Maximum zone-centre phonon frequency without LO shift, elastic constant C13 and elastic constant C33 for a set of crystals of space group R3m

This table gives maximum zone-centre phonon frequency without LO shift, elastic constant C13 and elastic constant C33 for 16 crystals of space group R3m. None of these values are measured. They come from r2SCAN calculations carried out in VASP.

```
crystal   max. phonon at Γ, no LO shift (cm⁻¹)  C13 (GPa)  C33 (GPa)
MgTe                                    271.86      25.27       63.1
Cd2TeS                                  256.79      29.61       80.3
AlHgSbSe                                351.67      31.45      100.8
Al2SbAs                                 364.40      32.38      131.1
GaInAs2                                 248.87      33.18      129.0
MgSe                                    317.71      34.03       81.4
GaAlAs2                                 363.85      34.89      153.1
MgCdSe2                                 282.96      34.91       83.4
Si6SnPb                                 447.61      35.02      143.6
InCdPS                                  316.39      40.66      113.7
MgS                                     380.18      41.96       94.8
GaBP2                                   729.54      49.88      292.2
InBP2                                   731.10      49.91      256.5
MgSnN2                                  678.96      60.92      246.3
KNbO3                                   591.51      62.72      233.7
MgHfO3                                  702.82      75.14      201.3
```

The maximum zone-centre phonon frequency without LO shift ranges from 248.87 cm⁻¹ for GaInAs2 to 731.10 cm⁻¹ for InBP2. Crystals with a higher maximum zone-centre phonon frequency without LO shift mostly have a higher elastic constant C33 as well, though this is a tendency and not a strict rule.

The trend does not hold for MgSe and GaInAs2. The maximum zone-centre phonon frequency without LO shift is 317.71 cm⁻¹ for MgSe and 248.87 cm⁻¹ for GaInAs2, while the elastic constant C33 is 81.4 GPa and 129.0 GPa respectively, so the elastic constant C33 of MgSe is lower. Down the group, the maximum zone-centre phonon frequency without LO shift falls steadily: MgS 380.18 cm⁻¹, MgSe 317.71 cm⁻¹, MgTe 271.86 cm⁻¹.